For 12 crystals that contain silicon, the Fermi velocity and density of states near the Fermi level were calculated with rev-vdW-DF2. The calculations were performed with CP2K, and the results are collected in the table. All calculations were performed on structures previously relaxed with PBEsol. The column for the mean atomic mass contains no calculated results, since this quantity is determined by the formula.

```
crystal	structure	mean Fermi velocity (×10⁵ m/s)	mean atomic mass (u)	DOS within 0.2 eV of the Fermi level (states/eV per atom)
AlSi	Cmmm	13.8	27.53	0.412
SnGeSiC	Pmm2	8.7	57.86	0.259
NiSi2	fluorite	6.9	38.29	0.286
HfSiCN	R3m	6.5	58.15	0.253
WSiGe	I4mm	4.9	94.85	0.169
Ti2SiC	P-6m2	4.1	33.96	0.367
Ti2SiSn	P-6m2	3.9	60.63	0.821
WSiC2	R3m	3.5	58.99	0.391
NbSiC2	R3m	3.4	36.25	0.462
HfCo2Si	P4/mmm	3.0	81.11	0.681
Ti2SiPb	P-6m2	2.9	82.75	0.575
CoRuSiGe	P4mm	2.5	65.18	0.682
```

The densities of states near the Fermi level and Fermi velocities in the table are broadly anticorrelated: crystals with a higher density of states near the Fermi level mostly show a lower Fermi velocity. An exception to this trend is AlSi: its density of states near the Fermi level is higher than that of WSiGe (0.412 states/eV per atom vs 0.169 states/eV per atom), yet its Fermi velocity is higher (13.8 ×10⁵ m/s vs 4.9 ×10⁵ m/s).

From calculations of this kind it is not apparent whether all of these crystals can be made. Some of them exist only on paper.